To get a feel for how such data can be read, we start from a table of 9 point defects in crystals that contain aluminium. Their change in volume per atom and density of states near the Fermi level were calculated with PBEsol in the unnamed plane-wave code.

```
crystal    crystal structure                      defect  change in volume (%)  DOS within 0.4 eV of the Fermi level (states/eV per atom)
Ti2Al3Co                Pmm2                    16.7% Ga                 −0.67                                                       0.80
Al2Cu3Pt5               C2/m                      20% Zn                 −0.85                                                       0.48
Ga3AlAs4               Pm-3m  Sn-doped, cell of 32 atoms                  1.94                                                       0.46
TiAl3                 I4/mmm                    8.33% Hg                  1.93                                                       0.44
Ti2AlC              P6_3/mmc   N-doped, cell of 32 atoms                 −0.68                                                       0.39
Nb2Al3Cu            P6_3/mmc                    8.33% Pd                  0.31                                                       0.37
Al3Cu3Ag                 R3m                    16.7% Sn                  6.25                                                       0.32
AlCu                    C2/m                      20% Hg                  4.59                                                       0.24
AlPt                   P2_13  Sn-doped, cell of 32 atoms                  2.55                                                       0.23
```

The change in volume per atom and the density of states near the Fermi level generally move in opposite directions here: where the change in volume per atom is larger, the density of states near the Fermi level is usually lower. We should not expect the rule to hold for every pair. For Sn-doped Ga3AlAs4 and N-doped Ti2AlC, the change in volume per atom values are 1.94 % and −0.68 %, so Sn-doped Ga3AlAs4 has the larger one, but the density of states near the Fermi level values are 0.46 states/eV per atom and 0.39 states/eV per atom, and the density of states near the Fermi level of Sn-doped Ga3AlAs4 is higher.

The tendency also fails for Al3Cu3Ag with 16.7% Sn compared with Sn-doped AlPt. Here Al3Cu3Ag with 16.7% Sn is the crystal with the larger change in volume per atom (6.25 % versus 2.55 %), and still its density of states near the Fermi level is higher, since it comes to 0.32 states/eV per atom, whereas Sn-doped AlPt has 0.23 states/eV per atom. Of all the crystals listed, Ti2Al3Co with 16.7% Ga has the highest density of states near the Fermi level (0.80 states/eV per atom) and Sn-doped AlPt the lowest (0.23 states/eV per atom). A similar change in volume per atom does not guarantee a similar density of states near the Fermi level, as Ti2Al3Co with 16.7% Ga and N-doped Ti2AlC show. With −0.67 % and −0.68 %, their change in volume per atom hardly differs, but the density of states near the Fermi level is 0.80 states/eV per atom and 0.39 states/eV per atom respectively. Among the crystals listed, 3 contain titanium. Their density of states near the Fermi level averages 0.54 states/eV per atom, compared with 0.35 states/eV per atom for the others.